**Calculated mean nearest-neighbour distance, density and formation energy of crystals of space group Amm2**

For 8 crystals of space group Amm2, the mean nearest-neighbour distance, density and formation energy were calculated with PBE using VASP, and the results are given in the following table.

```
crystal     mean nearest-neighbour distance (Å)  density (g/cm³)  formation energy (eV/atom)
In4Sb3As                                   2.78              5.4                     -0.1308
In4As3P                                    2.63              5.2                     -0.2340
Zn3Pt3SiSn                                 2.61             12.0                     -0.2635
ScNbSi4                                    2.54              4.4                     -0.5013
Zr3HfSi8                                   2.58              5.6                     -0.6388
ZnCd3S4                                    2.46              4.5                     -0.6579
Ta3CN2                                     2.10             13.7                     -0.8960
Sc2ZrRu3P3                                 2.54              7.0                     -1.1635
```

On the whole, where the formation energy was higher, the mean nearest-neighbour distance was larger too. One exception was ZnCd3S4, whose formation energy of -0.6579 eV/atom was higher than the -1.1635 eV/atom of Sc2ZrRu3P3, while its mean nearest-neighbour distance, 2.46 Å, was smaller than that of Sc2ZrRu3P3, 2.54 Å. No crystal in the table exceeded In4Sb3As in mean nearest-neighbour distance (2.78 Å), and none fell below Ta3CN2 (2.10 Å).